### Results for sheets that contain iodine: mean nearest-neighbour distance and layer spacing

For 8 sheets that contain iodine, the mean nearest-neighbour distance and layer spacing were calculated in UPET 0.3.1 with PET-OMat-S+D3(BJ), and the table collects the results.

| crystal | form | mean nearest-neighbour distance (Å) | layer spacing (Å) |
|---|---|---|---|
| ZrPI | 4 layers | 2.696 | 6.296 |
| HgI2 | 3 layers | 2.839 | 6.192 |
| AsI3 | 3 layers | 2.862 | 6.849 |
| MgCdI4 | 4 layers | 2.937 | 6.847 |
| CdI2 | 3 layers | 3.003 | 6.870 |
| SbI3 | 2 layers | 3.022 | 6.858 |
| BiSbI6 | 3 layers | 3.041 | 6.870 |
| BiTeI | 4 layers | 3.112 | 6.870 |

As a tendency, crystals with a larger layer spacing also showed a larger mean nearest-neighbour distance. ZrPI and HgI2 went against this. ZrPI had the larger layer spacing, 6.296 Å against 6.192 Å, but its mean nearest-neighbour distance, 2.696 Å, was smaller than the 2.839 Å of HgI2.